This table brings together the minimum direct gaps of 11 crystals that contain sulfur. The numbers come from calculations with r2SCAN+rVV10 in VASP. The geometries used here come from an earlier relaxation with rev-vdW-DF2. The mean atomic mass listed for each crystal is fixed by its formula and is not an outcome of the calculations.

```
crystal,minimum direct gap (eV),mean atomic mass (u)
WMo3Te6S2 (Imm2),0.6,108.45
Mo4Te7S (Cm),0.9,109.09
Mo2TeS3 (Pmn2_1),0.6,69.28
FePS3 (C2/m),1.0,36.60
AgBiS2 (P3m1),1.8,95.24
MoSeS (P6_3mc),1.7,68.99
AlGe2SbS5 (P3m1),0.8,50.48
WSeS (P6_3mc),1.8,98.29
SnPb3S4 (Pmm2),0.3,108.57
HfSnSe2S2 (P3m1),1.4,86.54
SnPS3 (C2/m),1.3,49.17
```

In this table, the mean atomic mass and the minimum direct gap show no clear relation to each other. The 3 crystals that contain selenium have a mean minimum direct gap of 1.6 eV, compared with 0.9 eV for the rest.